Density of states near the Fermi level and Fermi velocity for a set of crystals of space group P4/mmm

Using r2SCAN as implemented in VASP 6.6.1, the density of states near the Fermi level and Fermi velocity of 18 crystals of space group P4/mmm were calculated. The results are shown below. Structural relaxation had been done earlier, with PBE.

| crystal | DOS within 0.2 eV of the Fermi level (states/eV per atom) | mean Fermi velocity (×10⁵ m/s) |
|---|---|---|
| Al2FeRu | 0.76 | 3.620 |
| Zr2CuOs | 0.74 | 3.384 |
| PtW | 0.67 | 4.848 |
| AlRu2W | 0.54 | 5.087 |
| NbVC2 | 0.51 | 5.160 |
| NiCuHg2 | 0.48 | 6.836 |
| Pt2SiGe | 0.46 | 7.101 |
| AlTlNi2 | 0.46 | 6.762 |
| AlInNi2 | 0.43 | 7.187 |
| AlGaNi2 | 0.41 | 7.100 |
| In2AgSn | 0.40 | 8.291 |
| Zn2TeSe | 0.34 | 4.779 |
| Al2NiRu | 0.34 | 5.447 |
| Ga2Ag | 0.32 | 10.061 |
| TiTaC2 | 0.28 | 7.246 |
| Al2Cu | 0.27 | 11.352 |
| AlNi2Si | 0.26 | 8.076 |
| YPbPO | 0.17 | 5.524 |

Where the Fermi velocity is higher, the density of states near the Fermi level is mostly lower. In2AgSn goes against this trend. Its Fermi velocity is higher than that of YPbPO, 8.291 ×10⁵ m/s against 5.524 ×10⁵ m/s. Yet its density of states near the Fermi level is higher, 0.40 states/eV per atom against 0.17 states/eV per atom. For the 3 crystals in the table that contain ruthenium, the mean Fermi velocity comes to 4.718 ×10⁵ m/s. The remaining crystals have a mean of 6.914 ×10⁵ m/s.